Below you will find density of states near the Fermi level and Fermi velocity of 7 crystals of space group P4/mmm. The numbers come from PW91 calculations run in PySCF. We did not relax the structures in this step. That had already been done with PBEsol. The average atomic mass needs no calculation of this kind, since the formula fixes it.

```
crystal	mean atomic mass (u)	DOS within 0.2 eV of the Fermi level (states/eV per atom)	mean Fermi velocity (×10⁵ m/s)
FeNi	57	0.59	4.808
AlGaRu2	75	0.84	4.517
TiNbCN	42	0.36	7.491
HfTiCN	63	0.28	6.867
TiTaCN	64	0.34	7.918
NbCrN2	43	0.44	6.088
NiMo	77	1.05	3.936
```

In most cases a higher density of states near the Fermi level goes along with a lower Fermi velocity. The trend breaks for TiNbCN and HfTiCN. With 0.36 states/eV per atom against 0.28 states/eV per atom, the density of states near the Fermi level of TiNbCN is higher, while its Fermi velocity of 7.491 ×10⁵ m/s is higher than the 6.867 ×10⁵ m/s of HfTiCN. TiTaCN comes out on top for Fermi velocity with 7.918 ×10⁵ m/s, while NiMo sits at the bottom with 3.936 ×10⁵ m/s. Averaged over the 4 crystals that contain nitrogen, the Fermi velocity is 7.091 ×10⁵ m/s. The others average 4.420 ×10⁵ m/s.